This data set holds 14 crystals of two elements with their shear modulus and elastic constant C12, all calculated with PBEsol using VASP.

```
crystal   structure  shear modulus (GPa)  C12 (GPa)
MnCo3    Cu3Au type                  165     114.69
LuBi      rock salt                   35      17.53
CuBr      rock salt                   16      54.76
ThZn2        P6/mmm                   39      51.49
FeCo4        I4/mmm                  100      75.24
PtW3          Pm-3n                  112     174.40
GaNi      CsCl type                   48     165.54
B2Te5          I4/m                   25      −4.74
VB        rock salt                  152      76.55
Al5Co        I4/mcm                   52      53.63
Ti2N         rutile                  126     206.31
ZnSe      rock salt                   39      53.78
Al3Pt         P-6m2                   30      92.18
HgTe         P3_121                   15      16.47
```

- In most pairs of crystals, the one with the higher elastic constant C12 also had the higher shear modulus.
- Al3Pt and Al5Co did not fit this. The elastic constant C12 of Al3Pt was higher (92.18 GPa against 53.63 GPa), but its shear modulus, 30 GPa, was lower than the 52 GPa of Al5Co.
- At the two ends of the range of shear modulus stood MnCo3 with 165 GPa and HgTe with 15 GPa.
- Averaged over the 3 crystals that contain cobalt, the shear modulus was 106 GPa. For the remaining crystals the mean was 58 GPa.